Here are 13 point defects in crystals that contain oxygen, each with its maximum gap near the Fermi level and change in volume per atom as calculated by PBE. The calculations were run in VASP.

```
crystal     crystal structure                                                              defect  max. gap near the Fermi level (eV)  change in volume (%)
Ba3SrNb2O9              P-3m1                                           W-doped, cell of 30 atoms                                2.56                -1.108
BaTiO3                    R3m  Rb-doped, −1% biaxial strain in the (0001) plane, cell of 35 atoms                                2.52                -0.087
HfSiO4                   Cmmm                                                            6.25% Cl                                2.05                 5.260
Si3SnO8                  C2/m                                                             6.25% N                                1.74                 0.793
Na2HgO2                I4/mmm                                          Li-doped, cell of 25 atoms                                1.67                -2.344
KNbO3                     R3m                                                             14.3% W                                1.56                -3.045
MgZn3O4                 I-42m                                          Al-doped, cell of 32 atoms                                1.27                -0.169
Ga2O3                    R-3c                                                              25% Ge                                1.12                 4.684
HfTiGe2O8               I-4m2                                          Sb-doped, cell of 24 atoms                                0.98                 5.445
Mg4GeSnO8                P3m1                                          Ag-doped, cell of 28 atoms                                0.87                 3.270
V2O5                     Pnma                                           N-doped, cell of 28 atoms                                0.81                -4.051
Ag3BO3                   R-3c                                          Zn-doped, cell of 28 atoms                                0.50                -1.847
Mg2ZnCdO4                P4mm                                          Au-doped, cell of 32 atoms                                0.33                 3.471
```

Among these crystals, no consistent link between the change in volume per atom and the maximum gap near the Fermi level stands out.